We ran LDA calculations in GPAW 26.7.0 on 18 crystals of space group R-3m, and the table shows the resulting maximum atomic spin moments. Structure relaxation was done separately with PBE before the calculations shown here. The mean atomic mass is included for reference and is fixed by the formula, not by any calculation.

```
crystal     mean atomic mass (u)  max. spin moment of an atom (μB)
Zr2VZn3                       72                              0.00
FePd                          81                              2.84
NbCrC2                        42                              1.32
Y2Al3Fe                       52                              1.91
Fe2Co4SiPb                    73                              2.61
TaCrC2                        64                              1.44
NaVSe2                        58                              1.84
NiO                           37                              1.22
MnS                           43                              3.94
NiPt                         127                              0.77
Lu2Al3Fe                      81                              1.71
CrAuS2                        78                              2.67
Mn3Co3S8                      43                              2.52
CrMoC2                        43                              1.44
MgCr4Te8                      96                              2.81
TaVGe2                        94                              0.00
CoCu                          61                              1.55
FeNi                          57                              2.39
```

Knowing the mean atomic mass of a crystal here does not tell you much about its maximum atomic spin moment, since the two are not related in any obvious way. The 3 crystals that contain vanadium have a mean maximum atomic spin moment of 0.61 μB, while the others average 2.08 μB. Although the mean atomic mass of Zr2VZn3 (72 u) is almost equal to that of Fe2Co4SiPb (73 u), the two crystals differ markedly in maximum atomic spin moment: 0.00 μB against 2.61 μB.